**Crystals of the Cu3Au type: longitudinal speed of sound and lattice parameter a**

The longitudinal speed of sound and lattice parameter a of 14 crystals of the Cu3Au type were calculated with r2SCAN. The program was VASP. The results are in the table.

| crystal | longitudinal speed of sound (km/s) | a (Å) |
|---|---|---|
| Co3Ni | 6.05 | 3.4980 |
| CoNi3 | 5.90 | 3.4851 |
| FeCo3 | 5.78 | 3.5362 |
| ZrIr3 | 5.34 | 3.9602 |
| NiCu3 | 5.24 | 3.5474 |
| YNi3 | 5.11 | 3.8279 |
| ScPd3 | 5.09 | 3.9809 |
| Co3Au | 4.93 | 3.7008 |
| Mg3Sb | 4.56 | 4.4712 |
| NbCd3 | 4.40 | 4.2794 |
| Cu3Au | 4.38 | 3.7387 |
| LuPd3 | 4.29 | 4.0574 |
| Pt3Sn | 4.18 | 4.0293 |
| La3Mg | 3.23 | 5.1366 |

Of all the crystals, Co3Ni has the highest longitudinal speed of sound. It is 6.05 km/s. At the other end stands La3Mg, with 3.23 km/s. Crystals with a larger lattice parameter a mostly have a lower longitudinal speed of sound.

The trend fails for ZrIr3 and Co3Au. Their lattice parameter a values are 3.9602 Å and 3.7008 Å. Their longitudinal speed of sound values are 5.34 km/s and 4.93 km/s. The longitudinal speed of sound of ZrIr3 is higher, although its lattice parameter a is larger. Split the table in two. The 4 crystals that contain cobalt have a mean longitudinal speed of sound of 5.67 km/s. The rest have 4.58 km/s.